### Calculated maximum zone-centre phonon frequency without LO shift, density, mean nearest-neighbour distance and minimum optical phonon frequency for crystals of space group Cmmm

Let us work through a set of 13 crystals of space group Cmmm. Their maximum zone-centre phonon frequency without LO shift, density, mean nearest-neighbour distance and minimum optical phonon frequency were calculated with UPET 0.3.1 at the PET-OMat-S level and are listed below.

| crystal | max. phonon at Γ, no LO shift (cm⁻¹) | density (g/cm³) | mean nearest-neighbour distance (Å) | min. optical phonon at Γ (cm⁻¹) |
|---|---|---|---|---|
| ZrMo3N4 | 559.25 | 8.55 | 2.17 | -275 |
| TaFeSe4 | 257.53 | 7.18 | 2.44 | 12 |
| Ni3PdSi8 | 360.88 | 4.99 | 2.37 | 56 |
| TaAl6W | 397.79 | 7.02 | 2.71 | 76 |
| YIr2ReSi2 | 456.56 | 11.93 | 2.57 | 46 |
| Y2AlGaPd8 | 338.84 | 8.77 | 2.64 | 36 |
| ZrSnSe4 | 221.67 | 5.23 | 2.67 | -46 |
| TaNb | 160.05 | 12.43 | 2.86 | 108 |
| HfNbCo4Si4 | 516.01 | 7.84 | 2.35 | 92 |
| Al4Ni3Ag | 345.62 | 6.23 | 2.55 | 98 |
| Si3SnO8 | 865.61 | 5.03 | 1.82 | 162 |
| NbMn | 258.16 | 8.32 | 2.59 | 195 |
| Mg3PbSe2S2 | 277.79 | 4.75 | 2.71 | -53 |

The largest mean nearest-neighbour distance in the table belongs to TaNb (2.86 Å). The smallest belongs to Si3SnO8 (1.82 Å). Comparing the columns, crystals with a higher maximum zone-centre phonon frequency without LO shift mostly have a smaller mean nearest-neighbour distance. A departure from this is found for TaAl6W and TaFeSe4. Although the maximum zone-centre phonon frequency without LO shift of TaAl6W is higher (397.79 cm⁻¹ versus 257.53 cm⁻¹), its mean nearest-neighbour distance is larger (2.71 Å versus 2.44 Å). Look at the signs in the phonon table. Any negative entry is how an imaginary frequency is written, and an imaginary frequency tells us the structure is not stable in this form.